# Properties of crystals of space group R-3m: mean nearest-neighbour distance, band gap, maximum zone-centre phonon frequency without LO shift and formation energy

For 13 crystals of space group R-3m, the mean nearest-neighbour distance, band gap, maximum zone-centre phonon frequency without LO shift and formation energy were calculated with PBE, using GPAW 26.7.0, and are collected in the table.

```
crystal  mean nearest-neighbour distance (Å)  band gap (eV)  max. phonon at Γ, no LO shift (cm⁻¹)  formation energy (eV/atom)
AgBiS2                                2.8119          0.457                                238.73                       −0.23
SnPbTe2                               3.2206          0.396                                104.30                       −0.34
SnPbSe2                               3.0491          0.000                                136.73                       −0.49
YInN2                                 2.3969          1.514                                530.70                       −0.71
MgZnSe2                               2.7039          0.329                                259.99                       −0.80
K2HCl                                 2.9813          3.729                                579.91                       −1.09
SrMgI4                                3.0299          1.810                                257.48                       −1.30
Cs2HF                                 3.1086          3.199                                592.37                       −1.39
Sr2NCl                                2.7638          1.922                                374.03                       −1.42
SrMgBr4                               2.8501          2.624                                251.78                       −1.73
SrMgS2                                2.7671          2.681                                270.93                       −1.73
KYS2                                  2.8757          2.360                                264.96                       −1.93
SrMgCl4                               2.7102          3.802                                270.21                       −2.04
```

Crystals with a larger band gap mostly have a higher maximum zone-centre phonon frequency without LO shift as well. One exception is given by SrMgBr4 and YInN2, with values of band gap of 2.624 eV and 1.514 eV and values of maximum zone-centre phonon frequency without LO shift of 251.78 cm⁻¹ and 530.70 cm⁻¹. Here the crystal with the larger band gap, SrMgBr4, has the lower maximum zone-centre phonon frequency without LO shift. Against the tendency as well, a maximum zone-centre phonon frequency without LO shift of 238.73 cm⁻¹ is computed for AgBiS2, which is lower than the 259.99 cm⁻¹ of MgZnSe2, although the band gap of AgBiS2 (0.457 eV) is larger than that of MgZnSe2 (0.329 eV). No monotonic trend in maximum zone-centre phonon frequency without LO shift is found down the group in the series SrMgCl4 270.21 cm⁻¹, SrMgBr4 251.78 cm⁻¹, SrMgI4 257.48 cm⁻¹, in which only one element is varied. Cs2HF shows the highest maximum zone-centre phonon frequency without LO shift of the table and SnPbTe2 the lowest. The crystals K2HCl and SrMgCl4 have nearly the same band gap (3.729 eV and 3.802 eV) but clearly different values of maximum zone-centre phonon frequency without LO shift (579.91 cm⁻¹ and 270.21 cm⁻¹).